# Computed elastic constant C12 and elastic constant C11 across crystals that contain copper

For 12 crystals that contain copper, the elastic constant C12 and elastic constant C11 were calculated with PET-OMat-S using UPET, and the results are given below.

```
crystal             C12 (GPa)  C11 (GPa)
NbGaCu4O8 (I-4m2)          99     248.63
Cu7W (Fm-3m)              142     183.11
Ni2CuPb (P3m1)            110     174.65
RbVCuN2 (P-4m2)            73     153.18
Al2Cu2Ag (R3m)            100     144.87
TiCu (CsCl type)          113     143.66
Cu2PdSn (P-6m2)           128      97.41
ZnCu2SiSe4 (I-4)           49      87.43
In4CuAg (I422)             42      64.35
CoCu2SiTe4 (I-42m)         42      64.15
CuHgTeS (R3m)              40      60.58
NaCdCuTe2 (P-4m2)          20      57.66
```

The elastic constant C11 ranges from 57.66 GPa for NaCdCuTe2 to 248.63 GPa for NbGaCu4O8. Most crystals with a higher elastic constant C11 also show a higher elastic constant C12, although the pattern is not strict.

NbGaCu4O8 has a higher elastic constant C11 than Cu2PdSn (248.63 GPa against 97.41 GPa), yet its elastic constant C12 is lower: 99 GPa against 128 GPa. The 3 crystals that contain tellurium have a mean elastic constant C11 of 60.80 GPa, the others a mean of 144.14 GPa.